### Linear thermal expansion coefficient at 300 K, Young's modulus and volume per atom across crystals of space group P6/mmm

For 13 crystals of space group P6/mmm, the linear thermal expansion coefficient at 300 K, Young's modulus and volume per atom were calculated with PBEsol. The calculations were run in VASP, and the results are collected in the table below.

| crystal | linear thermal expansion at 300 K (×10⁻⁶/K) | Young's modulus (GPa) | volume per atom (Å³) |
|---|---|---|---|
| HfTi3B8 | 4.74 | 590.9 | 8.8 |
| Hf3TaB8 | 5.04 | 566.5 | 9.5 |
| Hf3AlB8 | 5.83 | 497.3 | 9.4 |
| HfTa3B8 | 5.92 | 534.0 | 9.2 |
| LuYCo6B4 | 7.50 | 337.4 | 10.4 |
| CaPd5 | 10.02 | 158.5 | 17.5 |
| SrPd5 | 10.89 | 146.5 | 18.1 |
| BaPd5 | 11.09 | 130.5 | 18.7 |
| CaCu5 | 14.46 | 120.7 | 14.6 |
| SrGa2 | 15.43 | 82.8 | 25.0 |
| CaZn5 | 20.63 | 115.8 | 16.8 |
| CaHg2 | 29.94 | 53.8 | 24.6 |
| NaHg2 | 40.81 | 35.3 | 23.4 |

The linear thermal expansion coefficient at 300 K ranges from 4.74 ×10⁻⁶/K for HfTi3B8 to 40.81 ×10⁻⁶/K for NaHg2. A higher Young's modulus usually goes together with a smaller linear thermal expansion coefficient at 300 K in this table. The tendency does not hold for HfTa3B8 and Hf3AlB8. Of the two, HfTa3B8 has the higher Young's modulus, at 534.0 GPa compared with 497.3 GPa. Its linear thermal expansion coefficient at 300 K, however, is larger: 5.92 ×10⁻⁶/K compared with 5.83 ×10⁻⁶/K.